Listed below are 11 point defects in crystals that contain scandium with their change in volume per atom, substitution energy and distance to the site's neighbours. All values were computed with PET-OMat-S+D3(BJ) using UPET.

```
crystal	crystal structure	defect	change in volume (%)	substitution energy (eV)	mean distance to neighbours (Å)
YSc3InN5	I4mm	Ge-doped, cell of 50 atoms	3.06	7.25	2.53
SrSc2O4	Cmcm	Bi-doped, cell of 42 atoms	2.60	6.41	2.34
LaY2Sc3O9	Cm	Ca-doped, cell of 30 atoms	0.57	3.05	2.43
Sc2S3	Fddd	Se-doped, cell of 40 atoms	0.53	0.59	2.66
Sc3AlN4	R-3m	Ge-doped, cell of 32 atoms	0.30	3.09	2.11
ScAlN2	Cm	Mg-doped, cell of 24 atoms	-0.80	3.17	2.06
YScAl2N4	P2/m	Si-doped, cell of 32 atoms	-0.94	1.91	2.06
ScAlIn2N4	P-42m	Si-doped, cell of 32 atoms	-1.09	0.07	1.79
YSc2InN4	Pmmm	Ge-doped, cell of 32 atoms	-1.72	0.57	2.16
ScZnInO4	R3m	Ge-doped, cell of 28 atoms	-1.80	1.31	2.01
YScInN3	P3m1	Ga-doped, cell of 24 atoms	-1.90	-0.12	2.26
```

The change in volume per atom is largest for Ge-doped YSc3InN5 and smallest for Ga-doped YScInN3, at 3.06 % and -1.90 % respectively. A higher substitution energy mostly goes with a larger change in volume per atom in these crystals. Counter to this, Mg-doped ScAlN2 combines a higher substitution energy than Ca-doped LaY2Sc3O9 (3.17 eV against 3.05 eV) with a smaller change in volume per atom (-0.80 % against 0.57 %). Energies are for neutral defects. Atoms removed or added are exchanged with the pure elements.